**Degree of spin polarisation near the Fermi level and net spin moment per atom of crystals that contain nitrogen**

The degree of spin polarisation near the Fermi level and net spin moment per atom of 12 crystals that contain nitrogen are given in the table. All of them were obtained from calculations with LDA in FLEUR MaX-R8.1. The crystal structures themselves had been relaxed beforehand with a different method, PBEsol.

```
crystal,degree of spin polarisation (%),net moment per atom (μB)
Mn3GaN (Pm-3m),16.62,0.5
HfCrCN (R3m),49.70,0.5
GdYN2 (P4/mmm),54.10,1.7
HfCrCN (P4/mmm),44.54,0.5
TaNbCrN3 (Imm2),29.06,0.4
Hf2VRu2N5 (I4/mmm),21.31,0.1
Li3IrN (Pm-3m),39.50,0.2
TiCrCN (R3m),36.27,0.1
Mg4VN4 (P-43m),92.01,0.1
Fe3ReN (Pm-3m),42.59,0.6
PrN (rock salt),91.98,0.9
Mn3PdN (Pm-3m),24.46,1.4
```

If you sort the crystals by net spin moment per atom, the degree of spin polarisation near the Fermi level jumps around without any clear trend.

Whether all of these crystals can be made is not something these calculations show. Some of them exist only on paper.